## Band gap and effective hole mass calculated for crystals of four elements

We report here the band gap and effective hole mass of 12 crystals of four elements, as calculated at the PW91 level in SIESTA. Structural relaxation had been performed separately, using r2SCAN, before the properties were calculated.

| crystal | structure | band gap (eV) | hole mass (mₑ) |
|---|---|---|---|
| K2CdSe2O6 | R-3m | 3.8 | 5.80 |
| Na2CdSe2O6 | R-3m | 3.7 | 4.23 |
| KScZr2O6 | Amm2 | 3.3 | 1.80 |
| Tl2CdSe2O6 | R-3m | 3.0 | 1.60 |
| LaHfNO2 | Imma | 2.2 | 0.50 |
| Ba2TiSnO6 | P4/mmm | 1.8 | 1.30 |
| Ba2HfTiO6 | P4/mmm | 1.8 | 1.20 |
| Mg5HgSe2S4 | Cm | 1.8 | 0.58 |
| AlGa3In2N6 | P31m | 1.4 | 0.39 |
| YScInN3 | I4mm | 0.6 | 0.36 |
| ZrHf3Sn4S16 | P2/m | 0.3 | 0.69 |
| ZrHfSn2S8 | C2/m | 0.3 | 0.69 |

The largest effective hole mass in the table is that of K2CdSe2O6 (5.80 mₑ), and the smallest is that of YScInN3 (0.36 mₑ). The effective hole mass and the band gap broadly increase together across the table. ZrHf3Sn4S16 and LaHfNO2 depart from this pattern: with 0.69 mₑ against 0.50 mₑ, ZrHf3Sn4S16 has the larger effective hole mass, yet its band gap of 0.3 eV is smaller than the 2.2 eV found for LaHfNO2.